The table below lists estimated Vickers hardness and transverse speed of sound for 8 crystals that contain carbon, calculated with r2SCAN in GPAW.

| crystal | estimated Vickers hardness (GPa) | transverse speed of sound (km/s) |
|---|---|---|
| GeSiC2 (P3m1) | 27 | 6.22 |
| Si2SnC3 (P6_3mc) | 22 | 5.48 |
| GeC (wurtzite) | 25 | 5.28 |
| Si3Ge2C (Cmc2_1) | 13 | 4.69 |
| Si2Ge5C (P-42m) | 10 | 3.78 |
| SnC (P6_3mc) | 14 | 3.75 |
| Ge3C (P-4m2) | 12 | 3.70 |
| Ge7C (P-43m) | 9 | 3.32 |

Among these crystals the transverse speed of sound is highest for GeSiC2 (6.22 km/s) and lowest for Ge7C (3.32 km/s). In general, the transverse speed of sound is higher where the estimated Vickers hardness is higher. One departure from this concerns GeC and Si2SnC3. Although the estimated Vickers hardness of GeC is higher, at 25 GPa against 22 GPa, its transverse speed of sound is lower, at 5.28 km/s against 5.48 km/s. Of the crystals listed, 4 contain silicon. Their mean transverse speed of sound is 5.04 km/s, while that of the others is 4.01 km/s.